The table lists the calculated Fermi velocity, density of states near the Fermi level and lattice parameter a of 9 crystals of the CdI2 type, obtained at the BEEF-vdW level with VASP.

```json
[
  {"crystal": "Ni2Pt", "mean Fermi velocity (×10⁵ m/s)": 2.8, "DOS within 0.2 eV of the Fermi level (states/eV per atom)": 1.586, "a (Å)": 2.678},
  {"crystal": "CoNi2", "mean Fermi velocity (×10⁵ m/s)": 2.9, "DOS within 0.2 eV of the Fermi level (states/eV per atom)": 1.265, "a (Å)": 2.495},
  {"crystal": "Ti2N", "mean Fermi velocity (×10⁵ m/s)": 2.1, "DOS within 0.2 eV of the Fermi level (states/eV per atom)": 1.070, "a (Å)": 3.000},
  {"crystal": "Zr2N", "mean Fermi velocity (×10⁵ m/s)": 2.5, "DOS within 0.2 eV of the Fermi level (states/eV per atom)": 1.015, "a (Å)": 3.289},
  {"crystal": "Cu2Rh", "mean Fermi velocity (×10⁵ m/s)": 3.5, "DOS within 0.2 eV of the Fermi level (states/eV per atom)": 0.895, "a (Å)": 2.666},
  {"crystal": "Hf2N", "mean Fermi velocity (×10⁵ m/s)": 3.0, "DOS within 0.2 eV of the Fermi level (states/eV per atom)": 0.776, "a (Å)": 3.232},
  {"crystal": "Cu2Ir", "mean Fermi velocity (×10⁵ m/s)": 4.0, "DOS within 0.2 eV of the Fermi level (states/eV per atom)": 0.748, "a (Å)": 2.675},
  {"crystal": "Se2C", "mean Fermi velocity (×10⁵ m/s)": 5.7, "DOS within 0.2 eV of the Fermi level (states/eV per atom)": 0.634, "a (Å)": 3.124},
  {"crystal": "SiTe2", "mean Fermi velocity (×10⁵ m/s)": 5.1, "DOS within 0.2 eV of the Fermi level (states/eV per atom)": 0.473, "a (Å)": 3.815}
]
```

The density of states near the Fermi level and the Fermi velocity tended to move in opposite directions in this table. The tendency did not hold for Ni2Pt and Ti2N. Although Ni2Pt had the higher density of states near the Fermi level, 1.586 states/eV per atom against 1.070 states/eV per atom, its Fermi velocity was higher (2.8 ×10⁵ m/s against 2.1 ×10⁵ m/s). The comparison of CoNi2 with Zr2N turned up a further case. The density of states near the Fermi level of CoNi2 was higher (1.265 states/eV per atom versus 1.015 states/eV per atom), and yet the Fermi velocity of CoNi2 was higher (2.9 ×10⁵ m/s versus 2.5 ×10⁵ m/s). Where only one element changed, moving down its group, the density of states near the Fermi level went down steadily: Ti2N 1.070 states/eV per atom, Zr2N 1.015 states/eV per atom, Hf2N 0.776 states/eV per atom.